The table gives formation energy and net spin moment per atom for 11 crystals that contain sulfur, calculated with PBEsol in VASP. Unlike the other columns, mean atomic mass follows from the formula alone.

```
crystal              mean atomic mass (u)  formation energy (eV/atom)  net moment per atom (μB)
Cu2SeSO8 (Amm2)                      30.5                       -0.87                     0.167
Ca2V2S3O3 (Fmm2)                     32.6                       -2.01                     0.193
FeMo4S8 (F-43m)                      53.5                       -0.75                     0.239
V2MnCuS7 (C2)                        40.4                       -0.48                     0.362
Ba2FeHgS4 (P4/mmm)                   82.4                       -1.11                     0.400
Mn2Cu4PtSnS8 (Amm2)                  58.4                       -0.34                     0.405
ZrCrAgS4 (P2/m)                      54.2                       -0.93                     0.425
TiCrAgS4 (Imma)                      48.0                       -0.85                     0.426
Cs4Cr2S5 (Cm)                        72.4                       -0.81                     0.545
MnAu2SnS4 (I-42m)                    87.0                       -0.18                     0.575
ErS2 (P4/nmm)                        77.1                       -1.69                     0.922
```

The smallest net spin moment per atom is that of Cu2SeSO8, 0.167 μB. The largest is that of ErS2, 0.922 μB. The tendency is for the net spin moment per atom to be larger in crystals whose mean atomic mass is higher. One exception: Ba2FeHgS4 has a higher mean atomic mass than TiCrAgS4, 82.4 u against 48.0 u, but a smaller net spin moment per atom, 0.400 μB against 0.426 μB.